On the density, net spin moment per atom, mean nearest-neighbour distance and density of states near the Fermi level of crystals of space group P-6m2 that contain gold

This section turns to 7 crystals of space group P-6m2 that contain gold, whose density, net spin moment per atom, mean nearest-neighbour distance and density of states near the Fermi level were computed with PBEsol as implemented in VASP 6.6.1 and are listed in the table that follows.

```
crystal     density (g/cm³)  net moment per atom (μB)  mean nearest-neighbour distance (Å)  DOS within 0.2 eV of the Fermi level (states/eV per atom)
Mn2CoAuGe2           10.310                      1.08                               2.4543                                                      0.805
In3Co4Au              9.914                      0.85                               2.5632                                                      1.129
CoAu2Sn              12.358                      0.47                               2.6353                                                      1.289
Co3Au3Sn2            13.383                      0.40                               2.6997                                                      1.114
Ni6AuHg              12.611                      0.30                               2.4964                                                      1.413
In3Ni4Au              9.887                      0.21                               2.5556                                                      1.067
LaNi4Au              10.417                      0.15                               2.5383                                                      0.982
```

The largest net spin moment per atom in the table is found for Mn2CoAuGe2, namely 1.08 μB, and the smallest for LaNi4Au, namely 0.15 μB. In this table, the density and the net spin moment per atom do not appear to be related in any clear way.